### Calculated maximum zone-centre phonon frequency without LO shift, elastic constant C33, density and shear modulus for crystals that contain calcium

For 6 crystals that contain calcium, the table gives maximum zone-centre phonon frequency without LO shift, elastic constant C33, density and shear modulus. Everything in it was computed with PET-OMAD-S in UPET.

```
crystal    structure  max. phonon at Γ, no LO shift (cm⁻¹)  C33 (GPa)  density (g/cm³)  shear modulus (GPa)
CaMgO2          R-3m                                 511.7        268              3.5                   84
CaNi2Ge2      I4/mmm                                 260.1        143              6.3                   38
CaLiY6         P-6m2                                 263.6         58              3.9                   15
CaMoS4        I4_1/a                                 480.6         52              3.2                   15
CaAl2Te4       P-42m                                 356.1         27              4.0                    5
CaPb2BiAs       P3m1                                 120.9         43              7.8                    5
```

Crystals with a higher density mostly have a lower maximum zone-centre phonon frequency without LO shift, though not in every case. One exception is CaMgO2 compared with CaMoS4: the density of CaMgO2 is higher (3.5 g/cm³ against 3.2 g/cm³), but its maximum zone-centre phonon frequency without LO shift is higher, at 511.7 cm⁻¹ against 480.6 cm⁻¹.